Maximum atomic spin moment and gap between filled and empty levels of point defects in crystals that contain selenium

Below are the calculated maximum atomic spin moment and gap between filled and empty levels of 16 point defects in crystals that contain selenium. The calculations used mBJ as implemented in VASP. The geometries of the crystals come from an earlier relaxation with r2SCAN.

```
crystal      crystal structure                                      defect  max. spin moment of an atom (μB)  gap between filled and empty levels (eV)
Cr4AlCuSe8               F-43m            C interstitial, cell of 29 atoms                              2.86                                      0.74
MgHgSe2                   P3m1                  Au-doped, cell of 36 atoms                              0.26                                      0.05
MgZnSe2                   P3m1                  As-doped, cell of 36 atoms                              0.28                                      0.00
Mg2TeSe                 Pmn2_1                  Sb-doped, cell of 32 atoms                              0.28                                      0.86
Ge2Se3S                     C2                                    16.7% As                              0.41                                      1.04
Mg2SeS                   P-4m2                  As-doped, cell of 32 atoms                              0.37                                      0.00
Be4Se3S                  P-43m                Be vacancy, cell of 63 atoms                              0.36                                      0.08
NaCrSe2                   R-3m                  Cd-doped, cell of 28 atoms                              3.00                                      0.21
BeSe               zinc blende                  Bi-doped, cell of 54 atoms                              0.46                                      0.00
MgCd2Se3                Cmc2_1                  Sb-doped, cell of 24 atoms                              0.33                                      1.03
Mg5Te3Se2                 C2/m  Te vacancy (site 2 of 2), cell of 39 atoms                              0.00                                      0.06
Sn2SeS3                   Imm2   S vacancy (site 1 of 3), cell of 23 atoms                              0.00                                      0.19
MgCd2Te2Se                P3m1                  Bi-doped, cell of 24 atoms                              0.49                                      0.47
Cr2CdSe4                spinel                  Pb-doped, cell of 28 atoms                              2.88                                      0.03
Mg2Zn4Se3S3               P3m1                  Ga-doped, cell of 36 atoms                              0.34                                      0.28
Na3AsSe3                   R3c                  Sn-doped, cell of 28 atoms                              0.32                                      0.83
```

Within this set, there is no evident tendency linking gap between filled and empty levels with maximum atomic spin moment.